Listed below are elastic constant C12 and elastic constant C13 for 12 crystals of space group P3m1. None of the values is measured, since all come from PET-OMat-S calculations in UPET.

\begin{tabular}{lrr}
\hline
crystal & C12 (GPa) & C13 (GPa) \\
\hline
VWN2 & 214.39 & 171.20 \\
ZrHfMoN3 & 205.17 & 185.31 \\
TiTaNbC3 & 158.77 & 177.53 \\
Co2NiPt & 152.45 & 122.00 \\
CoPtRuSi6 & 115.28 & 144.08 \\
FeCoPt & 115.06 & 131.15 \\
In2Cu3Ag & 111.10 & 14.82 \\
MnNiPt & 77.45 & 87.03 \\
Si2SnPbC2 & 57.36 & 6.33 \\
CdCu2HgS4 & 49.98 & 45.89 \\
SiGe2Sn3C2 & 49.24 & 10.41 \\
AlGa2InSb4 & 29.43 & 20.35 \\
\hline
\end{tabular}

At 214.39 GPa, the elastic constant C12 of VWN2 is the highest in the set. At 29.43 GPa, that of AlGa2InSb4 is the lowest. Where the elastic constant C13 is higher, the elastic constant C12 is usually higher as well. AlGa2InSb4 runs against this tendency when compared with Si2SnPbC2. Its elastic constant C13 is higher, with 20.35 GPa as opposed to 6.33 GPa. Its elastic constant C12, however, is lower, with 29.43 GPa as opposed to 57.36 GPa.